Listed below are 9 crystals that contain copper together with their mean nearest-neighbour distance, net spin moment per atom and density. These values were obtained from calculations with PBEsol performed in GPAW.

| crystal | mean nearest-neighbour distance (Å) | net moment per atom (μB) | density (g/cm³) |
|---|---|---|---|
| Ti2Nb2Cu5Ag (P4mm) | 2.614 | 0.047 | 8.20 |
| Mn2CuPt (F-43m) | 2.580 | 1.757 | 11.57 |
| TiZnCu2Te4 (Aem2) | 2.547 | 0.021 | 5.84 |
| NiCuIr (P3m1) | 2.505 | 0.190 | 14.22 |
| Co5CuPt2 (P3m1) | 2.496 | 1.114 | 12.88 |
| CoNiCuIr (P3m1) | 2.478 | 0.694 | 12.97 |
| AlCo2Cu2 (Imm2) | 2.466 | 0.519 | 7.90 |
| AlCuRu (Imma) | 2.466 | 0.158 | 8.29 |
| AlCoCu (half-Heusler) | 2.370 | 0.000 | 6.05 |

Of the crystals in the table, Mn2CuPt had the largest net spin moment per atom, at 1.757 μB, and AlCoCu the smallest, at 0.000 μB. A tendency was apparent for the density to be higher in crystals whose net spin moment per atom was larger. This did not hold for Mn2CuPt and NiCuIr. The net spin moment per atom of Mn2CuPt, 1.757 μB, exceeded that of NiCuIr, 0.190 μB, but the density of Mn2CuPt was lower, at 11.57 g/cm³ against 14.22 g/cm³.